Listed here are 14 crystals that contain ruthenium with their product of resistivity and mean free path, formation energy and c-axis Drude plasma energy, all calculated with r2SCAN using VASP 6.6.1.

| crystal | resistivity × mean free path (×10⁻¹⁶ Ω m²) | formation energy (eV/atom) | c-axis Drude plasma energy (eV) |
|---|---|---|---|
| PtRu (WC type) | 5.279 | 0.1356 | 6.598 |
| Ru2Mo (I4/mmm) | 4.505 | 0.1147 | 6.831 |
| TiCuRuW (P4mm) | 17.139 | -0.0999 | 2.247 |
| Ta2CuRu (P4mm) | 16.096 | -0.1422 | 3.155 |
| VIrRuGe (P4mm) | 7.732 | -0.2542 | 5.875 |
| TaNbRu2 (P4/mmm) | 8.245 | -0.3120 | 5.251 |
| AlRhRuW (P4mm) | 8.150 | -0.4985 | 5.566 |
| NbGaRhRu (P4mm) | 11.053 | -0.5013 | 4.269 |
| TiTa2Ru3 (P4/mmm) | 7.853 | -0.5143 | 5.803 |
| TaRu3Si2 (P4/mmm) | 9.230 | -0.5778 | 2.985 |
| NbAlRhRu (P4mm) | 10.918 | -0.6917 | 4.428 |
| TiAl2Ru3 (P4/mmm) | 7.993 | -0.7958 | 5.713 |
| TiAlRu2 (P4/mmm) | 10.412 | -0.8326 | 4.530 |
| Ti2AlRu3 (P4/mmm) | 12.474 | -0.8518 | 4.777 |

At 17.139 ×10⁻¹⁶ Ω m², the product of resistivity and mean free path of TiCuRuW is the largest in the table. The product of resistivity and mean free path of Ru2Mo, at 4.505 ×10⁻¹⁶ Ω m², is the smallest. On the whole, a larger product of resistivity and mean free path goes with a lower c-axis Drude plasma energy. Ti2AlRu3 is an exception: its product of resistivity and mean free path is larger than that of TaRu3Si2 (12.474 ×10⁻¹⁶ Ω m² against 9.230 ×10⁻¹⁶ Ω m²), yet its c-axis Drude plasma energy is higher (4.777 eV against 2.985 eV).